We calculated the band gaps for 14 crystals of space group P-6 using HSE06 in VASP, and the results are gathered in the table. Structures were relaxed with PBEsol first, and the properties were then calculated on those fixed structures with a different method. The mean atomic mass is not a calculated result. It follows directly from the chemical formula.

| crystal | mean atomic mass (u) | band gap (eV) |
|---|---|---|
| YScH6O6 | 17 | 6.0 |
| LuYH6O6 | 26 | 5.6 |
| LaYH6O6 | 24 | 5.6 |
| YInH6O6 | 22 | 4.8 |
| Si3Ge3N8 | 30 | 4.7 |
| LaPrCl6 | 62 | 4.5 |
| LaCeCl6 | 61 | 4.0 |
| La2I3Br3 | 112 | 3.8 |
| Hf3Ge3N8 | 62 | 2.9 |
| LiY3TeSeS3 | 64 | 2.4 |
| Ge3Sn3N8 | 49 | 2.1 |
| Ca3Ag3AsP2 | 65 | 0.2 |
| LaSmCl6 | 63 | 0.0 |
| Ta2CrN3 | 76 | 0.0 |

The 4 crystals that contain hydrogen have a mean band gap of 5.5 eV. The others average 2.5 eV. Looking down the table, you will see that a lower mean atomic mass mostly comes with a larger band gap, although not in every case. Compare La2I3Br3 with LaSmCl6. The band gap is 3.8 eV for La2I3Br3 and 0.0 eV for LaSmCl6, so La2I3Br3 has the larger band gap. Even so, its mean atomic mass is higher: 112 u against 63 u. The same kind of exception appears for LaPrCl6 and Ge3Sn3N8. The band gap of LaPrCl6 is larger (4.5 eV against 2.1 eV for Ge3Sn3N8), and still its mean atomic mass is higher, with 62 u compared with 49 u.